For 11 films with (001) faces, the table gives the minimum direct gap and ionisation energy as calculated with HSE06 in VASP. All crystal structures were relaxed beforehand with r2SCAN.

```
crystal      crystal structure              film  minimum direct gap (eV)  ionisation energy (eV)
InAs(001)                 Pa-3            11.1 Å                    0.867                     5.1
SiSn(001)                 Pmma  12.2 Å, H-capped                    0.995                     4.8
PbSe(001)            rock salt             9.4 Å                    1.299                     4.8
PbO2(001)               rutile             5.1 Å                    1.693                     7.5
RuS2(001)                 Pa-3             5.6 Å                    2.129                     5.7
Cu2S(001)             P4_32_12             7.8 Å                    2.437                     5.4
ZrTiO4(001)               C2/m            21.7 Å                    4.313                     7.3
ScNbO4(001)               P2/c             5.1 Å                    4.329                     7.8
TaInO4(001)               P2/c            10.3 Å                    4.377                     7.8
NaI(001)             rock salt            12.8 Å                    4.779                     6.7
KTcO4(001)              I4_1/a             9.4 Å                    4.836                     8.8
```

In general, the minimum direct gap is larger for crystals whose ionisation energy is higher. PbO2(001) runs against this tendency: its ionisation energy is higher than that of Cu2S(001) (7.5 eV vs. 5.4 eV), but its minimum direct gap is smaller (1.693 eV vs. 2.437 eV).